Computed mean nearest-neighbour distance and density for a set of crystals of space group P6_3/mmc that contain antimony

Listed below are the mean nearest-neighbour distance and density of 7 crystals of space group P6_3/mmc that contain antimony, as calculated using LDA and the GPAW code. The values of the mean atomic mass derive from the formula of each crystal, not from the calculations.

```
crystal,mean nearest-neighbour distance (Å),mean atomic mass (u),density (g/cm³)
BaAuSb,2.9937,152.0,8.64
SrAuSb,2.9259,135.5,8.52
CaAuSb,2.8642,119.6,8.32
NiSb,2.4508,90.2,7.62
BaLiSb,3.0434,88.7,4.95
Na3Sb,3.0479,47.7,2.91
Li3Sb,2.6388,35.6,3.21
```

Among the crystals considered, Na3Sb has the largest mean nearest-neighbour distance (3.0479 Å) and NiSb the smallest (2.4508 Å). A comparison of the mean nearest-neighbour distance with the density reveals no clear trend for the crystals listed. Down the group, the mean nearest-neighbour distance increases at each step: CaAuSb 2.8642 Å, SrAuSb 2.9259 Å, BaAuSb 2.9937 Å.